The density of states near the Fermi level and work function given below were computed for 7 films with (110) faces at the optB86b-vdW level, with VASP used for all runs. All structures were relaxed with PBE before these calculations were carried out.

| crystal | crystal structure | film | DOS within 0.2 eV of the Fermi level (states/eV per atom) | work function (eV) |
|---|---|---|---|---|
| ScRu(110) | CsCl type | 18.2 Å | 0.95 | 4.3 |
| AlFe(110) | CsCl type | 8.2 Å | 1.00 | 4.7 |
| Al2NiCu(110) | P4/mmm | 6.2 Å | 0.43 | 4.8 |
| Fe3Ni5Cu2(110) | – | 9 Å, Cu at the surface | 0.89 | 4.9 |
| AlNi(110) | CsCl type | 12.3 Å | 0.49 | 4.9 |
| W(110) | – | 11 Å, W at the surface | 0.70 | 5.0 |
| AlRh(110) | CsCl type | 12.7 Å | 0.32 | 5.1 |

Where a crystal has a larger work function than another, its density of states near the Fermi level is in most cases lower. A counterexample is given by W(110) and Al2NiCu(110). Although W(110) has the larger work function (5.0 eV against 4.8 eV), a higher density of states near the Fermi level is obtained for it (0.70 states/eV per atom against 0.43 states/eV per atom). The largest work function in the table is found for AlRh(110) (5.1 eV), and the smallest work function for ScRu(110) (4.3 eV).